The table lists the Young's modulus, density, transverse speed of sound and bulk modulus of 9 crystals that contain antimony. All values were calculated with PET-MAD-S 1.6 in UPET.

```
crystal	Young's modulus (GPa)	density (g/cm³)	transverse speed of sound (km/s)	bulk modulus (GPa)
ZnGeSbP (Pmm2)	78.96	5.03	2.472	61
Ga2In4Sb3P3 (C2)	74.27	5.24	2.358	55
GaInSbAs (P3m1)	72.17	5.50	2.270	52
AlIn3Sb2P2 (Cm)	68.86	4.91	2.333	54
Al3GaBiSb3 (Pmm2)	67.09	5.00	2.297	49
AlGaBiSb (Pmm2)	65.14	5.78	2.108	47
GaIn3Sb3P (Pmm2)	61.86	5.44	2.102	48
SnBiSbTe4 (C2/m)	33.41	7.03	1.322	40
InCd2SbS4Br2 (Cm)	30.46	4.61	1.580	28
```

The bulk modulus is highest for ZnGeSbP, at 61 GPa, and lowest for InCd2SbS4Br2, at 28 GPa. A trend links the two properties. When the bulk modulus is higher, the Young's modulus is usually higher as well. AlIn3Sb2P2 and GaInSbAs go against this trend. The bulk modulus of AlIn3Sb2P2 is higher (54 GPa against 52 GPa). Yet its Young's modulus is lower: 68.86 GPa against 72.17 GPa. On average, the bulk modulus is 54 GPa for the 4 crystals that contain phosphorus. For the rest, it is 43 GPa.